# Table of minimum optical phonon frequency, elastic constant C44 and elastic constant C33 for crystals that contain germanium

For 8 crystals that contain germanium, the table gives the minimum optical phonon frequency, elastic constant C44 and elastic constant C33 as calculated with PBE in the unnamed plane-wave code.

```
crystal            min. optical phonon at Γ (cm⁻¹)  C44 (GPa)  C33 (GPa)
Mg2SiGeO6 (R3)                               229.1         82      300.6
La4InGe4Sn (P4/m)                             56.0         41      110.2
WSiGe (I4mm)                                 177.3        164      414.3
GeSnC14 (P-42m)                              197.4        268      583.6
La2Ge (P6_3/mmc)                              49.6         25       81.2
GeSnO3 (R32)                                 −78.8         15      205.3
SiGe (P-6m2)                                  51.5         43      177.3
HfGeN2 (R-3m)                               −160.2         72      329.0
```

In most cases, a crystal with a higher minimum optical phonon frequency also has a higher elastic constant C44. Against this tendency, La4InGe4Sn has a higher minimum optical phonon frequency than HfGeN2 (56.0 cm⁻¹ against −160.2 cm⁻¹) and still a lower elastic constant C44 (41 GPa against 72 GPa). Mg2SiGeO6 has the highest minimum optical phonon frequency in the table, 229.1 cm⁻¹, and HfGeN2 the lowest, −160.2 cm⁻¹. A mean minimum optical phonon frequency of 152.6 cm⁻¹ is found for the 3 crystals that contain silicon, and one of 12.8 cm⁻¹ for the others.

When reading the phonon frequencies below, treat any negative value as an imaginary frequency. Such a frequency shows that the structure is not stable in this form.